# Results for crystals that contain selenium: density and mean nearest-neighbour distance

MACE-MPA-0 calculations in MACE give the density and mean nearest-neighbour distance shown below for 9 crystals that contain selenium. The column of mean atomic mass needs no calculation, since the formula fixes it.

```
crystal            mean atomic mass (u)  density (g/cm³)  mean nearest-neighbour distance (Å)
Sn3PbSe4 (Pm-3m)                 109.90              6.4                                3.048
K2Na3Ag3Se4 (Cm)                  65.56              3.7                                2.779
MnSbSe2I (C2/m)                   92.31              5.4                                2.693
GaInTeSe (C2)                     97.78              5.2                                2.709
MgPbSeC (R3m)                     80.62              5.6                                2.362
MgMn5Se3S3 (P3m1)                 52.67              3.5                                2.499
Cd4TeSe3 (Cm)                    101.77              5.3                                2.722
RbLuSe2 (R-3m)                   104.59              5.8                                2.999
Zn4As2Se (P-6m2)                  70.05              4.7                                2.414
```

A higher mean atomic mass mostly goes with a higher density. One case against the tendency is GaInTeSe versus MgPbSeC: mean atomic mass 97.78 u against 80.62 u, but density 5.2 g/cm³ against 5.6 g/cm³, so the density of GaInTeSe is lower. Despite heavier atoms, GaInTeSe is less dense than MgPbSeC, since its volume per atom is 31.20 Å³ compared with 23.80 Å³ for MgPbSeC.